Calculated energy above the bulk, density of states near the Fermi level and layer spacing for sheets that contain iodine

I ran rev-vdW-DF2 calculations in VASP for 11 sheets that contain iodine, and the table collects their energy above the bulk, density of states near the Fermi level and layer spacing.

| crystal | form | energy above the bulk (J/m²) | DOS within 0.2 eV of the Fermi level (states/eV per atom) | layer spacing (Å) |
|---|---|---|---|---|
| TaInPI | 3 layers | 0.322 | 0.57 | 9.88 |
| FeI2 | 2 layers | 0.252 | 1.10 | 6.73 |
| LiFeI4 | 2 layers | 0.259 | 0.94 | 6.65 |
| FeCuI4 | 2 layers | 0.249 | 1.03 | 6.63 |
| CoNiAsI | 2 layers | 0.431 | 0.88 | 6.57 |
| CoNiI4 | 2 layers | 0.275 | 0.69 | 6.44 |
| MoPI | 4 layers | 1.002 | 0.38 | 6.31 |
| CoI2 | 4 layers | 0.298 | 0.84 | 6.26 |
| Fe2AsI | 4 layers | 0.573 | 0.64 | 6.14 |
| CrPI | 2 layers | 0.440 | 0.61 | 6.14 |
| FeCoPI | 3 layers | 0.624 | 0.61 | 5.35 |

Of all entries, TaInPI has the largest layer spacing, at 9.88 Å, and FeCoPI has the smallest, at 5.35 Å. Where the layer spacing is larger, the energy above the bulk is usually lower. TaInPI does not fit the trend. Compared with FeCuI4, its layer spacing is larger (9.88 Å against 6.63 Å), while its energy above the bulk is higher (0.322 J/m² against 0.249 J/m²). With almost equal layer spacings, 6.31 Å for MoPI and 6.26 Å for CoI2, the two still differ clearly in energy above the bulk: 1.002 J/m² against 0.298 J/m².